The band gaps of 8 crystals that contain sulfur were calculated with HISS+SOC, using the unnamed plane-wave code, and are collected in the table. Before these calculations, the structures were relaxed with r2SCAN. Unlike the other columns, the mean atomic mass comes directly from the formula.

\begin{tabular}{lrrr}
\hline
crystal & structure & mean atomic mass (u) & band gap (eV) \\
\hline
Ge3Se2S & C2/m & 68.0 & 0.315 \\
Pb3Se2S & C2/m & 135.3 & 0.373 \\
Cd3Se2S & C2/m & 87.9 & 0.931 \\
Cu2HgGeTeSeS2 & Cm & 83.9 & 1.014 \\
Ba2HfS4 & I4/mmm & 83.1 & 2.038 \\
ZnS & P6\_3mc & 48.7 & 3.908 \\
ZnS & R3m & 48.7 & 3.954 \\
MgZn2S3 & Cmc2\_1 & 41.9 & 4.247 \\
\hline
\end{tabular}

The largest band gap belongs to MgZn2S3 (4.247 eV) and the smallest to Ge3Se2S (0.315 eV). On the whole, the mean atomic mass is lower where the band gap is larger. The tendency does not hold for Cd3Se2S and Ge3Se2S. Although Cd3Se2S has the larger band gap of the two (0.931 eV, 0.315 eV), its mean atomic mass of 87.9 u is higher than the 68.0 u of Ge3Se2S. Averaged over the 3 crystals that contain zinc, the band gap is 4.036 eV, against 0.934 eV for the rest.